## Crystals of space group Imm2 and their calculated Young's modulus, Poisson's ratio and longitudinal speed of sound

We take 14 crystals of space group Imm2 and compare their Young's modulus, Poisson's ratio and longitudinal speed of sound, calculated with PET-MAD-S 1.6 using UPET 0.3.1. No calculation is needed for the mean atomic mass, since the formula fixes it.

```
crystal,Young's modulus (GPa),mean atomic mass (u),Poisson's ratio,longitudinal speed of sound (km/s)
Ga5Sb3P2,91.39,77.58,0.238,4.6
ZnAg3,84.65,97.25,0.338,3.6
AlIn2SbP2,73.97,73.39,0.293,4.6
In5SbP4,72.18,81.98,0.297,4.4
Ga5P4N,143.87,48.65,0.237,6.2
AlGa2Sb2As,83.16,80.81,0.249,4.5
Zr2SeS,198.56,73.37,0.228,6.0
ZnHg2Te3,42.38,141.56,0.332,3.0
Ge4Sn,80.34,81.85,0.256,4.3
Zn3Hg2SeS4,57.99,80.45,0.349,4.0
Si3Ge2Sn,102.14,58.04,0.257,5.5
Mo2Si3C5,212.16,33.62,0.320,7.9
Zn3CdHgSe5,59.58,90.40,0.320,3.8
Al2GaSb2P,83.50,66.36,0.257,4.9
```

The Young's modulus spans from ZnHg2Te3, at 42.38 GPa, to Mo2Si3C5, at 212.16 GPa. As the Young's modulus goes up, the longitudinal speed of sound mostly goes up with it. ZnAg3 breaks this: its Young's modulus is higher than that of AlIn2SbP2, 84.65 GPa against 73.97 GPa, yet its longitudinal speed of sound is lower, 3.6 km/s against 4.6 km/s. For the 3 crystals that contain mercury, the mean Young's modulus comes to 53.32 GPa. The others average 111.45 GPa.